The table below lists the surface energy and work function of 12 films that contain copper, calculated at the PBEsol level with GPAW 26.7.0.

```
crystal	crystal structure	film	surface energy (J/m²)	work function (eV)
CuPd3(100)	I4/mmm	3.8 Å	1.9	5.15
Al2Cu(101)	I4/mcm	3.8 Å	1.3	4.54
CuAu3(111)	Cu3Au type	4.6 Å	1.0	5.43
Cu3Pd(111)	Cu3Au type	4.2 Å	1.7	5.05
TaCu(11-20)	R-3m	6.9 Å	2.2	3.77
TlCu2Se2(101)	I4/mmm	3.7 Å	0.4	5.21
NiCu(110)	P4/mmm	8.7 Å	2.3	4.99
NiCuSi(110)	half-Heusler	7.6 Å	1.6	4.76
SrCuPbO3(100)	Imm2	5.3 Å	1.0	3.00
CuIrGe2(010)	Pnnm	6.6 Å	1.4	4.48
GaCu2Bi(11-20)	P-6m2	6.1 Å	0.9	4.51
Al3Cu2Ir(010)	Cmmm	6.3 Å	1.4	4.77
```

For work function, the extremes are CuAu3(111) at 5.43 eV and SrCuPbO3(100) at 3.00 eV, the former being the largest and the latter the smallest in the table. Comparing work function with surface energy across the table shows no obvious pattern. Although the work function of CuPd3(100) (5.15 eV) is close to that of TlCu2Se2(101) (5.21 eV), their surface energies differ markedly: 1.9 J/m² against 0.4 J/m².